### Calculated transverse speed of sound, longitudinal speed of sound and elastic constant C44 of crystals that contain tellurium

For 11 crystals that contain tellurium, the transverse speed of sound, longitudinal speed of sound and elastic constant C44 were obtained from PET-MAD-S 1.6 calculations carried out with UPET 0.3.1, and the results are collected in the following table.

```
crystal                 transverse speed of sound (km/s)  longitudinal speed of sound (km/s)  C44 (GPa)
Cs2TiAg2Te4 (P4_2/mcm)                             1.391                               2.530         11
Cd4HgTe5 (R3m)                                     1.204                               2.843          7
NaAsTeSe (R3m)                                     1.667                               3.353         12
MgCdTeSe (P3m1)                                    1.697                               3.550         11
Ga2GeTe (I-42d)                                    2.349                               4.191         39
BeTe (wurtzite)                                    2.702                               4.538         30
Ge3TeS2 (P-3m1)                                    2.727                               4.620         53
Mg5TeSe2S2 (I4mm)                                  3.168                               5.317         40
Mg4TeS3 (P3m1)                                     2.647                               5.326         18
Mg5TeS4 (R3m)                                      2.763                               5.540         17
TeO3 (R-3c)                                        4.155                               6.394        168
```

As a rule, those crystals whose transverse speed of sound is higher also have an elastic constant C44 that is higher. An exception is Mg5TeS4 compared with Ga2GeTe. Its transverse speed of sound is higher: 2.763 km/s versus 2.349 km/s. Its elastic constant C44 is lower: 17 GPa versus 39 GPa. Of all the entries, TeO3 shows the highest elastic constant C44 (168 GPa) and Cd4HgTe5 the lowest (7 GPa).